## Calculated minimum direct gap and volume per atom of crystals of space group P2_1/c

Calculations with r2SCAN+D3(BJ), performed in the unnamed plane-wave code, provide the minimum direct gap and volume per atom of the 9 crystals of space group P2_1/c gathered in the following table. The mean atomic mass is not a result of the calculations but follows directly from the chemical formula.

| crystal | minimum direct gap (eV) | mean atomic mass (u) | volume per atom (Å³) |
|---|---|---|---|
| Li2SO4 | 7.1 | 15.7 | 11.4 |
| Na2Be2O3 | 5.3 | 16.0 | 8.8 |
| ZnH6C2 | 4.9 | 10.6 | 9.3 |
| ZnH10C10N2F4 | 3.0 | 11.1 | 9.4 |
| NaNbCl6 | 2.6 | 41.1 | 25.3 |
| C5Br4 | 2.1 | 42.2 | 21.4 |
| SiTe2 | 1.5 | 94.4 | 33.7 |
| H2C3S2 | 1.4 | 14.6 | 13.6 |
| ZrSe2 | 1.0 | 83.1 | 23.2 |

The largest minimum direct gap in the table belongs to Li2SO4 (7.1 eV), and the smallest to ZrSe2 (1.0 eV). A larger minimum direct gap generally goes along with a smaller volume per atom in this set. Among the departures from this tendency is NaNbCl6. Its minimum direct gap of 2.6 eV exceeds the 1.4 eV of H2C3S2, whereas its volume per atom (25.3 Å³) is larger than the 13.6 Å³ found for H2C3S2.